The table below gives the mean nearest-neighbour distance and surface energy of 12 films that contain oxygen. All values were obtained from SevenNet-0 calculations carried out in SevenNet.

\begin{tabular}{lrrrr}
\hline
crystal & crystal structure & film & mean nearest-neighbour distance (Å) & surface energy (J/m²) \\
\hline
TiO2(001) & rutile & 7.4 Å & 1.88 & 1.4 \\
GaCuO2(10-10) & P6\_3/mmc & 7.9 Å & 1.89 & 0.6 \\
GaInO3(100) & C2/m & 19.1 Å & 1.93 & 0.4 \\
ScGaO3(11-20) & R3c & 7.8 Å & 1.93 & 1.2 \\
TaBiO4(110) & I4\_1/amd & 10.5 Å & 1.94 & 0.6 \\
IrO2(110) & rutile & 9.6 Å & 1.96 & 0.9 \\
ZrHfO4(001) & P2\_1/c & 5.3 Å & 1.98 & 1.1 \\
TiTaO4(010) & Cmmm & 13.6 Å & 1.98 & 0.6 \\
ZnCdO2(11-20) & R3m & 8.4 Å & 2.00 & 0.6 \\
La2MgTiO6(010) & P2\_1/c & 11.3 Å & 2.04 & 1.0 \\
MgZnO2(010) & C2/m & 7.6 Å & 2.06 & 1.8 \\
Ti2SO(010) & Imm2 & 12.2 Å & 2.12 & 0.6 \\
\hline
\end{tabular}

No clear relationship between the surface energy and the mean nearest-neighbour distance is apparent in this table. At 2.12 Å, the mean nearest-neighbour distance of Ti2SO(010) is the largest in the set. The smallest value, 1.88 Å, belongs to TiO2(001).